We ran r2SCAN calculations in the unnamed plane-wave code for 20 oxygen vacancies. The table shows the resulting defect formation energy, outward shift of the neighbours and maximum gap near the Fermi level.

| crystal | crystal structure | defect | defect formation energy (eV) | mean outward shift of neighbours (Å) | max. gap near the Fermi level (eV) |
|---|---|---|---|---|---|
| KLi4NbO5 | P-1 | O vacancy (site 3 of 5), cell of 43 atoms | 6.819 | 0.05 | 3.005 |
| MgO | wurtzite | O vacancy, cell of 47 atoms | 6.699 | 0.01 | 2.412 |
| MnAl2O4 | spinel | O vacancy, cell of 55 atoms | 6.432 | −0.07 | 2.626 |
| Al2CoO4 | spinel | O vacancy, cell of 55 atoms | 6.430 | −0.08 | 1.508 |
| LuScSi2O7 | C2 | O vacancy (site 1 of 4), cell of 32 atoms | 6.387 | −0.08 | 3.127 |
| Si2N2O | Cmc2_1 | O vacancy, cell of 39 atoms | 5.908 | −0.24 | 4.910 |
| KBa4Sb3O | I4/mcm | O vacancy, cell of 35 atoms | 5.778 | 0.31 | 0.769 |
| ScGaO3 | Cm | O vacancy (next to 1 Ga and 2 Sc), cell of 29 atoms | 5.713 | −0.19 | 2.296 |
| SiO2 | Ima2 | O vacancy (site 3 of 3), cell of 47 atoms | 5.630 | −0.35 | 5.849 |
| Zn4SiGeO8 | I-4 | O vacancy (next to 1 Si), cell of 41 atoms | 5.384 | −0.11 | 2.732 |
| AlGaO3 | Cm | O vacancy (next to 1 Al and 3 Ga), cell of 29 atoms | 5.373 | −0.05 | 3.287 |
| YAlIn2O6 | R3 | O vacancy (site 2 of 2), cell of 39 atoms | 4.947 | 0.02 | 2.197 |
| Mg2Zn5O7 | R3m | O vacancy (site 6 of 7), cell of 41 atoms | 4.707 | −0.13 | 1.174 |
| ZnO | rock salt | O vacancy, cell of 53 atoms | 4.641 | −0.07 | 1.146 |
| MgCo2O4 | spinel | O vacancy, cell of 27 atoms | 4.486 | −0.07 | 1.460 |
| Si2GeSnO8 | P1 | O vacancy (site 2 of 8), cell of 23 atoms | 3.754 | −0.14 | 4.182 |
| ZnRh2O4 | spinel | O vacancy, cell of 55 atoms | 3.285 | −0.13 | 1.137 |
| MgZn3Cd2O6 | Cm | O vacancy (site 1 of 6), cell of 35 atoms | 2.592 | −0.16 | 1.822 |
| Ti3PbO8 | Cmmm | O vacancy (next to 1 Pb and 2 Ti), cell of 23 atoms | 1.700 | −0.04 | 1.975 |
| Sc2O3 | Ia-3 | O vacancy, cell of 39 atoms | 0.529 | 0.03 | 3.159 |

The O vacancy in KBa4Sb3O has the largest outward shift of the neighbours here (0.31 Å). The O vacancy in SiO2 has the smallest (−0.35 Å). The table shows no clear link between maximum gap near the Fermi level and outward shift of the neighbours. 5 crystals in the table contain silicon. Their mean outward shift of the neighbours is −0.18 Å, compared with −0.04 Å for the remaining ones. No charged defects are considered. Each energy is for atoms exchanged with the pure elements.